# Films that contain gallium: calculated electron affinity, minimum direct gap and ionisation energy

The table below lists the electron affinity, minimum direct gap and ionisation energy of 10 films that contain gallium, all calculated with RPBE in GPAW. The crystal structures had been relaxed beforehand with PBEsol.

```
crystal              crystal structure                     film  electron affinity (eV)  minimum direct gap (eV)  ionisation energy (eV)
Ga2O3(100)                           –  12 Å, Ga at the surface                     4.8                    2.269                   7.020
GaIn2As2P(010)                      Cm                    6.2 Å                     4.5                    0.937                   4.953
GaInN2(010)                         Cm                    8.4 Å                     4.5                    0.861                   5.322
AlGa3As2P2(010)                     Cm                    9.8 Å                     4.1                    1.382                   5.059
GaP(110)                   zinc blende                   15.4 Å                     4.0                    1.887                   5.197
GaBP2(11-20)                      P3m1                    7.0 Å                     4.0                    1.278                   4.990
GaIn2P3(100)                     I-4m2                    8.1 Å                     3.9                    1.424                   5.136
Ga2Te3(11-20)                     R-3m                    4.1 Å                     3.8                    1.216                   4.968
Ga4Sb2AsP(010)                      Cm                   10.3 Å                     3.8                    0.889                   4.577
Sc2Al5Ga3N10(11-20)                  –   8 Å, Sc at the surface                     1.9                    2.315                   4.243
```

The ionisation energy is highest for Ga2O3(100) (7.020 eV) and lowest for Sc2Al5Ga3N10(11-20) (4.243 eV). Crystals with a larger electron affinity mostly show a higher ionisation energy too, even if a few do not follow this pattern. A counterexample is provided by GaIn2As2P(010) and GaIn2P3(100). With an electron affinity of 4.5 eV, GaIn2As2P(010) lies above GaIn2P3(100) at 3.9 eV, but its ionisation energy, at 4.953 eV, is lower than the 5.136 eV found for GaIn2P3(100).